The table collects PBE results from Quantum ESPRESSO for the band gaps of 12 crystals of space group Cm. The structures come from a prior relaxation with PBEsol. The mean atomic mass is fixed by the formula and needs no calculation. Band gaps calculated with PBE are usually smaller than measured ones. The results do not reveal which of these crystals can be produced. Several of them remain purely theoretical.

```
crystal       band gap (eV)  mean atomic mass (u)
ZrSn2Pb3O9             3.10                  72.9
Hf2WMoO10              0.45                  56.9
YSc2InO6               3.34                  39.0
Ga3In3Sb2As4           0.00                  91.4
Hf2N2O                 1.94                  80.2
TiWCN                  0.00                  64.4
Al6Sb3AsP2             0.44                  55.3
Ga3InAsP3              0.83                  61.5
TiCrCN                 0.00                  31.5
Zr3GeO8                3.67                  39.5
Sc2GaInO6              2.85                  37.0
MgZnS2                 2.86                  38.5
```

Across the table, the band gap does not follow the mean atomic mass in any clear way.